The table lists the longitudinal speed of sound, Debye temperature and formation energy of 8 crystals that contain oxygen, calculated with r2SCAN in the unnamed code.

| crystal | longitudinal speed of sound (km/s) | elastic Debye temperature (K) | formation energy (eV/atom) |
|---|---|---|---|
| Cu3AgO2 (R-3m) | 3.87 | 169 | -0.4382 |
| ZrCdO3 (R3c) | 6.51 | 473 | -2.7144 |
| VO2 (fluorite) | 8.77 | 702 | -2.2999 |
| NbO2 (I4_1/amd) | 7.57 | 606 | -2.7222 |
| TaAlO4 (I4_1/amd) | 7.52 | 578 | -3.1078 |
| Lu2VAsO8 (I-4m2) | 5.97 | 442 | -2.9192 |
| Ba2Hf2S3O3 (Fmmm) | 5.58 | 400 | -2.8012 |
| YGaO3 (P6_3cm) | 7.09 | 546 | -3.0004 |

Here formation energy and Debye temperature vary without a clear connection.